The transverse speed of sound and Young's modulus of crystals that contain tantalum

For this report I calculated the transverse speed of sound and Young's modulus of 12 crystals that contain tantalum with PET-OMAD-S, using UPET, and the results are collected in the table.

| crystal | transverse speed of sound (km/s) | Young's modulus (GPa) |
|---|---|---|
| TaNbN2 (Pm) | 4.07 | 482.20 |
| TaNb3V2C6 (C2/m) | 4.29 | 394.64 |
| TaNbSb4 (P2/m) | 2.68 | 168.24 |
| Ta2NbN3 (R32) | 3.91 | 487.58 |
| Ta2NbAl2W3 (C2) | 2.57 | 236.05 |
| TaNbC2 (P-4m2) | 2.67 | 174.56 |
| Ta2Pd5Ir5 (P2/m) | 2.73 | 337.00 |
| Li7TaO6 (R3) | 3.87 | 155.75 |
| Ta2Ag (Fmmm) | 1.68 | 117.39 |
| Ta2Pd5Ir5 (P2/c) | 2.72 | 332.97 |
| TaNb3BiAsP2 (Pm) | 2.82 | 195.08 |
| TaMo (Cmmm) | 2.09 | 167.93 |

- I found the highest Young's modulus for Ta2NbN3, at 487.58 GPa, while the lowest belongs to Ta2Ag, at 117.39 GPa.
- In general I found that a higher Young's modulus goes together with a higher transverse speed of sound, but not in every case.
- For Ta2NbAl2W3 and Li7TaO6, the relation is reversed. The Young's modulus of Ta2NbAl2W3 is higher (236.05 GPa against 155.75 GPa), but its transverse speed of sound is lower (2.57 km/s against 3.87 km/s).